### Substitution energy and distance to the site's neighbours of iodine-doped crystals: calculated values

Listed below are the substitution energy and distance to the site's neighbours of 13 iodine-doped crystals. All values were calculated at the PBE+D3(BJ) level, with the unnamed plane-wave code used throughout.

| crystal | crystal structure | defect | substitution energy (eV) | mean distance to neighbours (Å) |
|---|---|---|---|---|
| NbWSe2S2 | P-6m2 | I-doped, cell of 24 atoms | 1.460 | 2.76 |
| Ga3InSeS3 | P3m1 | I-doped, cell of 32 atoms | 1.289 | 2.81 |
| HfTiCl8 | P2 | I-doped, cell of 30 atoms | 0.937 | 2.85 |
| Hf2Se3S | P3m1 | I-doped, cell of 24 atoms | 0.840 | 2.94 |
| SnS2 | CdI2 type | I-doped, +1.6% biaxial strain in the (0001) plane, cell of 27 atoms | 0.445 | 3.00 |
| ZrMoS4 | P-6m2 | I-doped, −1.6% biaxial strain in the (0001) plane, cell of 24 atoms | 0.356 | 2.92 |
| CrSiTe3 | R-3 | I-doped, cell of 30 atoms | 0.159 | 2.75 |
| Bi3Te2S | P-3m1 | I-doped, cell of 36 atoms | 0.072 | 3.21 |
| Nb2W2Se3S5 | P3m1 | I-doped, cell of 36 atoms | 0.066 | 2.79 |
| ZrSeS | P3m1 | I-doped, cell of 27 atoms | −0.043 | 2.96 |
| Ta3NbSeS7 | P3m1 | I-doped, cell of 48 atoms | −0.055 | 2.82 |
| NbWTe4 | Cm | I-doped, cell of 36 atoms | −0.378 | 2.77 |
| Zr2TeSe2S | P3m1 | I-doped, cell of 48 atoms | −0.993 | 2.96 |

The substitution energy and the distance to the site's neighbours appear to be unrelated within this set. The 4 crystals that contain tellurium have a mean substitution energy of −0.285 eV, while the mean for the others is 0.588 eV. Of all entries, I-doped NbWSe2S2 has the highest substitution energy and I-doped Zr2TeSe2S the lowest, with 1.460 eV and −0.993 eV respectively.

Only neutral defects are treated here, and the pure elements serve as the reservoir for exchanged atoms in the energies.